For 9 crystals that contain gallium, the effective electron mass and mean nearest-neighbour distance were calculated with HSE06 using VASP 6.6.1, and the results are collected in the table below.

```json
[
  {"crystal": "GaB3N4 (P-43m)", "electron mass (mₑ)": 0.459, "mean nearest-neighbour distance (Å)": 1.644},
  {"crystal": "GaBiTeO6 (P312)", "electron mass (mₑ)": 0.462, "mean nearest-neighbour distance (Å)": 1.978},
  {"crystal": "LuGaO3 (cubic perovskite)", "electron mass (mₑ)": 0.475, "mean nearest-neighbour distance (Å)": 2.046},
  {"crystal": "Ga2BAs2P (Imm2)", "electron mass (mₑ)": 0.306, "mean nearest-neighbour distance (Å)": 2.181},
  {"crystal": "LiGaS2 (I-42d)", "electron mass (mₑ)": 0.347, "mean nearest-neighbour distance (Å)": 2.320},
  {"crystal": "Ga4SiGeSe2 (I-4)", "electron mass (mₑ)": 0.080, "mean nearest-neighbour distance (Å)": 2.442},
  {"crystal": "Zn2GaAgSe4 (I-42m)", "electron mass (mₑ)": 0.124, "mean nearest-neighbour distance (Å)": 2.460},
  {"crystal": "KGaS2 (I-42d)", "electron mass (mₑ)": 0.357, "mean nearest-neighbour distance (Å)": 2.498},
  {"crystal": "Ga3InSb4 (P-43m)", "electron mass (mₑ)": 0.026, "mean nearest-neighbour distance (Å)": 2.688}
]
```

The largest effective electron mass in the table belongs to LuGaO3, at 0.475 mₑ, while the smallest is that of Ga3InSb4, at 0.026 mₑ. On the whole, the mean nearest-neighbour distance is smaller where the effective electron mass is larger. Compared with GaB3N4, LuGaO3 has the larger effective electron mass (0.475 mₑ against 0.459 mₑ) and nevertheless the larger mean nearest-neighbour distance (2.046 Å against 1.644 Å), contrary to the tendency.